## Elastic constant C11, lattice parameter c and mean nearest-neighbour distance of crystals with the wurtzite structure

Using SevenNet with SevenNet-0, we calculated the elastic constant C11, lattice parameter c and mean nearest-neighbour distance of 20 crystals with the wurtzite structure. The table summarises these values.

```
crystal,C11 (GPa),c (Å),mean nearest-neighbour distance (Å)
BeO,404,4.40,1.656
WN,368,6.46,2.006
AlN,343,5.01,1.901
ZnO,186,5.30,2.003
MgO,179,5.18,1.995
BeS,173,5.63,2.110
AlP,129,6.36,2.382
SiGe,117,6.59,2.427
AlAs,115,6.67,2.483
CuH,107,4.56,1.728
InP,102,6.86,2.574
MgS,84,6.53,2.465
MgSe,77,6.92,2.598
AlSb,74,7.21,2.697
CdS,70,6.86,2.573
ZnTe,64,7.16,2.677
InAs,63,7.16,2.680
CdSe,62,7.18,2.689
GeSn,57,7.17,2.687
InSb,55,7.71,2.874
```

There is a general tendency for the lattice parameter c to be larger in crystals whose mean nearest-neighbour distance is larger. Not every pair follows this. Although BeS has a larger mean nearest-neighbour distance than WN (2.110 Å against 2.006 Å), its lattice parameter c is smaller (5.63 Å against 6.46 Å). Consider MgO 1.995 Å, MgS 2.465 Å, MgSe 2.598 Å. Here a single element is replaced by the one below it in the same group, and each time the mean nearest-neighbour distance increases.